The table below lists the effective electron mass, minimum direct gap, volume per atom and effective hole mass of 10 crystals of space group R3m, all calculated with PBE+D3(BJ) in VASP.

| crystal | electron mass (mₑ) | minimum direct gap (eV) | volume per atom (Å³) | hole mass (mₑ) |
|---|---|---|---|---|
| Bi2Te2Se | 0.1 | 0.4 | 31.65 | 0.1 |
| Bi2Sb2Se3S3 | 0.2 | 0.3 | 25.91 | 0.4 |
| ScBi2SbS6 | 0.3 | 0.8 | 23.81 | 0.6 |
| W2SeS3 | 0.5 | 1.5 | 17.94 | 0.7 |
| LiInH2F2 | 0.5 | 2.8 | 11.06 | 0.9 |
| SiGeN2 | 0.5 | 2.2 | 13.16 | 1.0 |
| Ti2BrN2Cl | 1.4 | 1.2 | 15.30 | 1.0 |
| LiBiNF | 0.7 | 1.7 | 14.42 | 1.4 |
| BaSiN2 | 0.2 | 1.1 | 15.72 | 1.7 |
| LiNO3 | 2.6 | 2.5 | 11.28 | 2.1 |

Of all the crystals listed, Bi2Te2Se has the largest volume per atom (31.65 Å³) and LiInH2F2 the smallest (11.06 Å³). There is a general tendency for the minimum direct gap to be smaller where the volume per atom is larger.

Bi2Te2Se and Bi2Sb2Se3S3 run against this tendency. Although the volume per atom of Bi2Te2Se is larger, 31.65 Å³ as against 25.91 Å³, its minimum direct gap (0.4 eV) is larger than that of Bi2Sb2Se3S3 (0.3 eV). Averaged over the 3 crystals that contain selenium, the volume per atom is 25.17 Å³, whereas the remaining crystals average 14.96 Å³.